# Band gap, mean nearest-neighbour distance, electron affinity and surface energy across films that contain nitrogen

Unnamed-code calculations with r2SCAN give the band gap, mean nearest-neighbour distance, electron affinity and surface energy of the 11 films that contain nitrogen listed here.

```
crystal	crystal structure	film	band gap (eV)	mean nearest-neighbour distance (Å)	electron affinity (eV)	surface energy (J/m²)
InBSbN(11-20)	R3m	3.6 Å	1.676	1.78	3.25	0.4
CsCN(010)	Amm2	17.2 Å	4.775	1.87	1.23	0.2
CdCN2(11-20)	R-3m	8.8 Å	2.531	1.49	2.57	0.6
Mg2TaN3(010)	C2/m	9.2 Å	0.869	2.04	3.81	3.3
Al3GaP2N2(11-20)	P3m1	7.0 Å	1.827	2.01	3.69	0.5
CsCSN(100)	Pnma	4.1 Å	4.944	1.77	1.12	0.1
Hf2CN4(10-11)	P-3m1	11.3 Å	3.053	1.71	2.69	1.0
AlGaAsN(11-20)	P3m1	9.0 Å	0.350	2.01	4.61	0.1
Mg3N2(11-20)	R-3c	10.8 Å	0.862	2.05	2.10	1.7
Sn3N4(0001)	P6_3/m	6.9 Å	0.623	1.99	5.44	1.8
Sc4AlInN6(010)	C2/m	9.4 Å	1.345	2.07	2.28	2.7
```

Band gap and electron affinity tend to move in opposite directions across the table. One departure: Al3GaP2N2(11-20) exceeds Mg3N2(11-20) in band gap (1.827 eV against 0.862 eV), while its electron affinity of 3.69 eV is larger than the 2.10 eV of Mg3N2(11-20).

A mean band gap of 3.826 eV holds for the 4 crystals that contain carbon, compared with 1.079 eV for the others. Among these crystals, CsCSN(100) shows the largest band gap and AlGaAsN(11-20) the smallest, with 4.944 eV and 0.350 eV.